The calculations cover 16 crystals of space group P6_3/mmc. They were run with PET-MAD-S 1.6+D3(BJ) in UPET. The table collects the resulting density, volume per atom, minimum optical phonon frequency and maximum zone-centre phonon frequency without LO shift.

| crystal | density (g/cm³) | volume per atom (Å³) | min. optical phonon at Γ (cm⁻¹) | max. phonon at Γ, no LO shift (cm⁻¹) |
|---|---|---|---|---|
| GaInTe3 | 5.93 | 31.75 | -127.02 | 218.8 |
| CaMoN2 | 6.12 | 11.12 | 118.12 | 747.5 |
| InS | 4.63 | 26.35 | 22.42 | 304.0 |
| GaSe | 5.06 | 24.41 | 18.51 | 303.8 |
| InCuO2 | 6.47 | 13.50 | 34.28 | 722.5 |
| GaInSe3 | 5.71 | 24.50 | -131.76 | 270.9 |
| ScN | 3.72 | 13.16 | 273.89 | 509.2 |
| CsHgSb | 6.35 | 39.71 | 28.11 | 136.1 |
| Ti3Ga | 5.57 | 15.90 | 139.27 | 293.8 |
| GaInO3 | 6.77 | 11.41 | 88.79 | 680.7 |
| ZnMoN2 | 8.17 | 9.62 | 78.33 | 751.9 |
| MoSe2 | 6.78 | 20.73 | -27.87 | 354.9 |
| NaHgSb | 6.68 | 28.59 | -54.15 | 148.1 |
| GaAgO2 | 7.35 | 11.84 | 30.97 | 687.5 |
| InTe | 5.68 | 35.42 | 16.26 | 208.1 |
| InSe | 5.47 | 29.44 | 17.72 | 233.6 |

The range of the maximum zone-centre phonon frequency without LO shift runs from 136.1 cm⁻¹ for CsHgSb to 751.9 cm⁻¹ for ZnMoN2. The volume per atom and the maximum zone-centre phonon frequency without LO shift tend to move in opposite directions. A larger volume per atom mostly comes with a lower maximum zone-centre phonon frequency without LO shift.

GaInTe3 and NaHgSb do not fit the tendency. GaInTe3 has a larger volume per atom (31.75 Å³, against 28.59 Å³ for NaHgSb). Its maximum zone-centre phonon frequency without LO shift is higher all the same (218.8 cm⁻¹, against 148.1 cm⁻¹). Split the table into two groups. The 3 crystals that contain oxygen average 696.9 cm⁻¹ in maximum zone-centre phonon frequency without LO shift. The rest average 344.7 cm⁻¹. A phonon frequency below zero appears in this table. This sign denotes an imaginary frequency. So the structure is not stable in this form.